### Effective electron mass, volume per atom and effective hole mass of crystals that contain lanthanum

In the table below, 12 crystals that contain lanthanum are listed together with their effective electron mass, volume per atom and effective hole mass, which were calculated with PBE using VASP. The mean atomic mass is included for reference. It is obtained from the formula, not from the calculations.

```
crystal              electron mass (mₑ)  volume per atom (Å³)  mean atomic mass (u)  hole mass (mₑ)
KLaTeS (R3m)                        0.7                34.183                 84.42            0.64
La4N2O3 (Pnnm)                      0.7                17.715                 70.18            1.78
LaLu2YO6 (P4/mmm)                   0.8                14.829                 67.38            0.65
SrLiLaSn3O9 (P3m1)                  0.2                13.715                 48.91            1.41
LaLuSe3 (P2_1/m)                    0.6                30.153                110.16            0.65
La4Zr3O12 (R-3)                     1.7                14.051                 53.75            1.18
La3ScAl2O9 (P4/mmm)                 0.6                11.915                 43.98            0.78
LaBeSbO (P4/nmm)                    0.4                20.003                 71.42            0.27
LaYZnO4 (I4mm)                      0.6                13.441                 51.03            0.71
BaLaInO4 (I4mm)                     0.7                16.471                 65.01            0.95
La2ZrS2N2 (P-6m2)                   0.3                20.724                 65.88            0.27
LaAl2SbO6 (R3)                      0.5                11.242                 41.06            2.24
```

For KLaTeS and LaLu2YO6, the effective hole mass is almost equal (0.64 mₑ and 0.65 mₑ), while the volume per atom is clearly not (34.183 Å³ and 14.829 Å³). For most entries, a larger effective hole mass is accompanied by a smaller volume per atom. This does not hold for La4N2O3 and LaYZnO4. The effective hole mass of La4N2O3 is larger (1.78 mₑ against 0.71 mₑ), but its volume per atom is larger (17.715 Å³ against 13.441 Å³). Averaged over the 9 crystals that contain oxygen, the effective hole mass is 1.11 mₑ, and averaged over the others, 0.52 mₑ.